### Table of mean nearest-neighbour distance and work function for films that contain copper

This table gives calculated mean nearest-neighbour distance and work function for 8 films that contain copper. The calculations used PBE and were run in Quantum ESPRESSO.

| crystal | crystal structure | film | mean nearest-neighbour distance (Å) | work function (eV) |
|---|---|---|---|---|
| Al2CuAg(100) | Imm2 | 8.7 Å | 2.594 | 4.1 |
| Al2Cu(101) | I4/mcm | 9.5 Å | 2.517 | 4.5 |
| FeCu3(110) | P4/mmm | 3.6 Å | 2.482 | 4.6 |
| Al2CoCu(110) | Cmme | 8.5 Å | 2.452 | 4.7 |
| Co3NiCu2(100) | C2/m | 8.3 Å | 2.452 | 5.0 |
| CuPt(10-10) | R-3m | 4.7 Å | 2.557 | 5.3 |
| InCuO2(10-10) | R-3m | 5.8 Å | 1.879 | 5.5 |
| CuF2(001) | P2_1/c | 9.4 Å | 1.898 | 7.2 |

There is a general tendency for the mean nearest-neighbour distance to be smaller when the work function is larger. The tendency does not hold for CuPt(10-10) and FeCu3(110): CuPt(10-10) has the larger work function of the two, 5.3 eV against 4.6 eV, but its mean nearest-neighbour distance, 2.557 Å, is larger than that of FeCu3(110), 2.482 Å.

Values of the work function extend from 7.2 eV in the case of CuF2(001) to 4.1 eV in the case of Al2CuAg(100). Averaged over the 3 crystals that contain aluminium, the work function is 4.4 eV. The remaining crystals give a mean of 5.5 eV.